# Summary of bulk moduli in crystals that contain aluminium

This table covers 10 crystals that contain aluminium. Their bulk moduli were calculated in the unnamed plane-wave code at the PBE+D4 level. Unlike the other columns, the mean atomic mass follows directly from the formula.

| crystal | structure | mean atomic mass (u) | bulk modulus (GPa) |
|---|---|---|---|
| RuAl | CsCl type | 64.03 | 217 |
| LaAlO3 | cubic perovskite | 42.78 | 200 |
| ZnAl2O4 | spinel | 26.19 | 197 |
| CoAl | CsCl type | 42.96 | 194 |
| FeAl | CsCl type | 41.41 | 193 |
| PtAl2 | fluorite | 83.01 | 140 |
| AuAl2 | fluorite | 83.64 | 115 |
| TiAl3 | I4/mmm | 32.20 | 113 |
| Al2Cu | I4/mcm | 39.17 | 111 |
| AlCl3 | C2/m | 33.33 | 16 |

The highest bulk modulus in the table belongs to RuAl (217 GPa), the lowest to AlCl3 (16 GPa). Comparing bulk modulus with mean atomic mass across the table reveals no clear pattern. For AuAl2 and TiAl3, the bulk modulus barely differs (115 GPa, 113 GPa), while the mean atomic mass does (83.64 u, 32.20 u).